**Table of surface energy and work function for films with (001) faces**

The table lists the surface energy and work function of 13 films with (001) faces, calculated with r2SCAN in GPAW.

| crystal | crystal structure | film | surface energy (J/m²) | work function (eV) |
|---|---|---|---|---|
| IrW(001) | Pmma | 9.6 Å | 2.7 | 5.14 |
| OsSi(001) | P2_13 | 4.8 Å | 2.7 | 5.03 |
| HfPdSi(001) | Pnma | 11.3 Å | 2.5 | 3.85 |
| Rh(001) | fcc | 5.7 Å | 2.5 | 4.91 |
| Al2Ru(001) | Fddd | 6.6 Å | 2.0 | 4.45 |
| In3Ru(001) | P4_2/mnm | 10.8 Å | 1.4 | 4.37 |
| CuAg(001) | C2/m | 17.2 Å | 1.2 | 4.31 |
| YC2(001) | I4/mmm | 12.3 Å | 1.1 | 4.22 |
| Pd4Se(001) | P-42_1c | 5.6 Å | 1.1 | 5.01 |
| SrSi2(001) | P4_132 | 6.5 Å | 0.9 | 3.39 |
| Ge(001) | Pm-3m | 10.8 Å | 0.4 | 4.25 |
| Sr(001) | bcc | 11.7 Å | 0.4 | 2.54 |
| K(001) | bcc | 13.0 Å | 0.1 | 2.13 |

Crystals with a larger work function tend to have a higher surface energy as well. The tendency does not hold for Pd4Se(001) and HfPdSi(001): the work function of Pd4Se(001) is larger (5.01 eV against 3.85 eV), but its surface energy, 1.1 J/m², is lower than that of HfPdSi(001), 2.5 J/m². At the extremes of work function stand IrW(001) with 5.14 eV and K(001) with 2.13 eV.